Calculated bulk modulus, Debye temperature, volume per atom and density of crystals of space group Imm2

The table below gives the bulk modulus, Debye temperature, volume per atom and density of 7 crystals of space group Imm2, as calculated with PET-OMAD-S in UPET.

```
crystal    bulk modulus (GPa)  elastic Debye temperature (K)  volume per atom (Å³)  density (g/cm³)
MgCdHgTe3                  37                         136.57                  34.1              5.9
ZnCdHgSe3                  54                         188.85                  26.3              6.5
ZnCdHgS3                   64                         223.12                  22.9              5.7
Al3PN2                    142                         744.27                  13.1              3.0
B3SbAs2                   120                         533.68                  14.9              5.6
Si3Ge3Sn4                  57                         264.75                  26.3              4.9
ZnCdHgTe3                  43                         161.97                  32.2              6.5
```

Where the volume per atom is larger, the bulk modulus is mostly lower. When one element is exchanged for heavier members of the same group, as in ZnCdHgS3 64 GPa, ZnCdHgSe3 54 GPa, ZnCdHgTe3 43 GPa, the bulk modulus falls at each step. Averaged over the 4 crystals that contain cadmium, the bulk modulus comes to 50 GPa. The other crystals give a mean of 106 GPa. It should be kept in mind that these calculations do not establish whether every crystal listed can be made. Some are known only on paper.